What follows is a table of 8 films that contain lutetium. The surface energy and mean nearest-neighbour distance in it were calculated at the PET-OMAD-S level with UPET 0.3.1.

| crystal | crystal structure | film | surface energy (J/m²) | mean nearest-neighbour distance (Å) |
|---|---|---|---|---|
| Lu2Si2O7(110) | C2/m | 5.3 Å | 0.879 | 1.73 |
| Lu2O3(0001) | P-3m1 | 11.4 Å | 0.349 | 2.23 |
| LuOs2Si2(100) | I4/mmm | 8.2 Å | 2.471 | 2.48 |
| LuYPCl(11-20) | R3m | 7.8 Å | 0.931 | 2.65 |
| Lu2Pt2BiSb(11-20) | R3m | 4.6 Å | 1.116 | 2.67 |
| LuAuSn(110) | half-Heusler | 7.1 Å | 1.235 | 2.80 |
| LiLu2Pt(110) | Heusler | 9.6 Å | 1.163 | 2.86 |
| BaLu2Zr(11-20) | P-6m2 | 6.9 Å | 0.660 | 3.23 |

Surface energy and mean nearest-neighbour distance don't seem to be connected in any obvious way here. Of all the entries, Lu2Si2O7(110) has the smallest mean nearest-neighbour distance (1.73 Å), while BaLu2Zr(11-20) has the largest (3.23 Å).